Using UPET 0.3.1 with PET-OMat-S, we obtained the formation energy, lattice parameter a and density of 11 crystals of space group I-4 that contain sulfur, listed in the table below.

\begin{tabular}{lrrr}
\hline
crystal & formation energy (eV/atom) & a (Å) & density (g/cm³) \\
\hline
Na2AlGaS4 & -1.096 & 6.304 & 2.402 \\
Li2InBS4 & -0.860 & 5.543 & 2.910 \\
TiZnCu2S4 & -0.752 & 5.363 & 3.974 \\
AlGaCu2S4 & -0.699 & 5.353 & 3.865 \\
MnGa2S4 & -0.678 & 5.488 & 3.435 \\
ZnInCdCuS4 & -0.607 & 5.645 & 4.504 \\
ZnCu2SiS4 & -0.560 & 5.309 & 3.946 \\
SiGeS4 & -0.486 & 5.768 & 2.591 \\
In2CuAgS4 & -0.465 & 5.727 & 4.696 \\
InTlCu2S4 & -0.363 & 5.635 & 5.340 \\
TlFeAg2S4 & -0.175 & 5.803 & 5.309 \\
\hline
\end{tabular}

The density spans from 2.402 g/cm³ for Na2AlGaS4 to 5.340 g/cm³ for InTlCu2S4. In most pairs of crystals, the one with the higher density also has the higher formation energy. Compare TiZnCu2S4 and SiGeS4: the density is 3.974 g/cm³ for TiZnCu2S4 and 2.591 g/cm³ for SiGeS4, while the formation energy is -0.752 eV/atom and -0.486 eV/atom. Against the tendency, the formation energy of TiZnCu2S4 is lower. The 6 crystals that contain copper have a mean density of 4.388 g/cm³, the others one of 3.329 g/cm³.